Calculated elastic constant C44 and maximum zone-centre phonon frequency without LO shift for crystals of space group R3m that contain sulfur

Collected here are 9 crystals of space group R3m that contain sulfur together with their elastic constant C44 and maximum zone-centre phonon frequency without LO shift, as calculated in VASP with PBEsol. The mean atomic mass needs no calculation of the crystal, since it follows from the formula alone.

```
crystal,C44 (GPa),"max. phonon at Γ, no LO shift (cm⁻¹)",mean atomic mass (u)
LiCSN,3,2193.44,16.3
Hg5TeSeS3,12,268.22,130.6
MgCd3Se2S2,14,312.59,72.9
Zn3CdSe3S,22,280.97,72.2
Zn4CdS5,24,344.43,53.4
Cd5TeSeS3,13,286.70,86.5
CdHgS2,14,291.29,94.3
Zn3HgSeS3,23,301.43,71.5
Be3CdSeS3,32,616.91,39.3
```

Crystals with a higher maximum zone-centre phonon frequency without LO shift tend to have a lower mean atomic mass. CdHgS2 and Zn3CdSe3S provide a counterexample. The maximum zone-centre phonon frequency without LO shift of CdHgS2 is higher (291.29 cm⁻¹ against 280.97 cm⁻¹), but the mean atomic mass of CdHgS2 is higher (94.3 u against 72.2 u). At 2193.44 cm⁻¹, the maximum zone-centre phonon frequency without LO shift of LiCSN is the highest in the table. At the other end stands Hg5TeSeS3, whose maximum zone-centre phonon frequency without LO shift of 268.22 cm⁻¹ is the lowest. A mean maximum zone-centre phonon frequency without LO shift of 344.47 cm⁻¹ belongs to the 6 crystals that contain selenium, and one of 943.05 cm⁻¹ to all the others.